# Results for crystals that contain silicon: density and mean nearest-neighbour distance

The table lists density and mean nearest-neighbour distance for 16 crystals that contain silicon, calculated with r2SCAN in the unnamed code. The mean atomic mass is not a calculated result. It follows from the formula.

| crystal | structure | mean atomic mass (u) | density (g/cm³) | mean nearest-neighbour distance (Å) |
|---|---|---|---|---|
| Pt2SiGe | P2_1/m | 122.7 | 12.9 | 2.437 |
| MnCuAgSiTe4 | I-4 | 95.6 | 5.5 | 2.606 |
| W4Si7Ge | Imm2 | 83.7 | 10.2 | 2.583 |
| Si3GeSn2 | F222 | 65.7 | 5.5 | 2.644 |
| Si3Ge4Sn | Fmm2 | 61.7 | 4.4 | 2.414 |
| Si3Ge4Sn | Amm2 | 61.7 | 4.4 | 2.427 |
| WSiC2 | Cm | 59.0 | 8.4 | 1.919 |
| VCo2SiGe | Cmcm | 53.9 | 6.8 | 2.328 |
| FeCo2Si | Heusler | 50.4 | 7.6 | 2.425 |
| Si4Ge2SnC | P3m1 | 48.5 | 4.0 | 2.306 |
| SrAlSi | P-6m2 | 47.6 | 3.2 | 2.779 |
| Sr3CaSi8 | R32 | 44.0 | 3.2 | 2.655 |
| Si3Ge2C | Cm | 40.3 | 3.9 | 2.106 |
| ZrSiGe2N4 | I-4 | 40.1 | 4.7 | 1.943 |
| Ge2SiN4 | Cc | 32.8 | 5.1 | 1.778 |
| Si7C | Pm | 26.1 | 2.5 | 2.137 |

As a rule, where the mean atomic mass is higher, the density is higher too. Exceptions exist, among them Si4Ge2SnC and Ge2SiN4. The mean atomic mass of Si4Ge2SnC is higher (48.5 u versus 32.8 u), while its density is lower (4.0 g/cm³ versus 5.1 g/cm³). Si4Ge2SnC has the heavier atoms but is still less dense than Ge2SiN4. Its atoms take up more room, 19.9 Å³ against 10.7 Å³. Density is mean atomic mass over volume per atom, so the larger volume accounts for the difference. The density ranges from 2.5 g/cm³ for Si7C to 12.9 g/cm³ for Pt2SiGe.